Computed formation energy, volume per atom and band gap for crystals of space group C2/c that contain gallium

This table collects the formation energy, volume per atom and band gap of 11 crystals of space group C2/c that contain gallium. Each value was calculated in VASP 6.6.1 with PBEsol.

| crystal | formation energy (eV/atom) | volume per atom (Å³) | band gap (eV) |
|---|---|---|---|
| Al2Ga | 0.01 | 16.510 | 0.0 |
| AlGa2N3 | -0.57 | 9.049 | 1.5 |
| YGa2N3 | -0.68 | 11.259 | 1.7 |
| GaAuO3 | -0.93 | 11.956 | 1.3 |
| Sc3Ga2InN6 | -1.02 | 10.877 | 1.6 |
| NaGaGe2O6 | -1.86 | 11.498 | 2.8 |
| GaCuW2O8 | -1.91 | 10.689 | 0.8 |
| GaCuSi2O6 | -2.20 | 13.663 | 2.1 |
| Ga2Si2O7 | -2.44 | 11.115 | 3.9 |
| NaGaSi2O6 | -2.55 | 10.569 | 4.4 |
| ScGaO3 | -2.63 | 12.484 | 2.8 |

The largest band gap in the table belongs to NaGaSi2O6 (4.4 eV), the smallest to Al2Ga (0.0 eV). The band gap and the formation energy tend to move in opposite directions: where the band gap is larger, the formation energy is mostly lower. The trend does not hold for YGa2N3 and GaCuW2O8. Although the band gap of YGa2N3 is larger, at 1.7 eV compared with 0.8 eV, its formation energy is higher: -0.68 eV/atom against -1.91 eV/atom. The mean band gap is 3.5 eV among the 3 crystals that contain silicon and 1.6 eV among the others.